## Computed values of maximum atomic spin moments in crystals that contain vanadium

The workflow computed maximum atomic spin moments for 7 crystals that contain vanadium. It used PW91 as the method and GPAW as the program. The results are collected in the following table. The crystal structures were relaxed beforehand with PBEsol. Mean atomic masses are taken from the chemical formulas. They are not outputs of the calculations.

```
crystal	max. spin moment of an atom (μB)	mean atomic mass (u)
TiV3O8 (P2/m)	1.119	27
VO2 (P4_2/mnm)	0.987	28
VF2 (rutile)	2.595	30
HfTiV2O8 (C222)	0.948	38
HfTiV2O8 (Pm)	0.988	38
VCo3 (I4/mmm)	0.957	57
HfVCoSi2 (I-4m2)	0.859	69
```

For VF2, the maximum atomic spin moment is 2.595 μB. No other crystal in the table reaches this value. At the other end, HfVCoSi2 has the smallest maximum atomic spin moment, 0.859 μB. Crystals with a larger maximum atomic spin moment mostly have a lower mean atomic mass. VF2 and TiV3O8 are an example of an exception. Although the maximum atomic spin moment of VF2 is larger, at 2.595 μB against 1.119 μB, its mean atomic mass is higher, at 30 u against 27 u.